## Crystals of space group P6_3/mmc and their calculated minimum optical phonon frequency, band gap and lattice parameter a

Calculations with GPAW at the PBE+D3(BJ) level yielded the minimum optical phonon frequency, band gap and lattice parameter a reported below for 8 crystals of space group P6_3/mmc. The mean atomic mass requires no calculation, as it is fixed by the chemical formula.

```
crystal  min. optical phonon at Γ (cm⁻¹)  mean atomic mass (u)  band gap (eV)  a (Å)
GaTe                               19.16                  98.7            0.0  4.073
NbSe2                              18.45                  83.6            0.0  3.420
NbS2                               20.69                  52.3            0.0  3.302
WSe2                               26.79                 113.9            0.9  3.277
MoSe2                              30.64                  84.6            0.7  3.275
WS2                                29.63                  82.7            0.9  3.153
MoS2                               36.43                  53.4            0.8  3.148
Al                                 89.13                  27.0            0.0  2.812
```

In general, a higher minimum optical phonon frequency goes along with a smaller lattice parameter a in this set. For GaTe and NbSe2 the tendency does not hold. With 19.16 cm⁻¹, the minimum optical phonon frequency of GaTe is higher than the 18.45 cm⁻¹ of NbSe2, yet its lattice parameter a, 4.073 Å, is larger than 3.420 Å. The minimum optical phonon frequency ranges from 18.45 cm⁻¹ for NbSe2 to 89.13 cm⁻¹ for Al.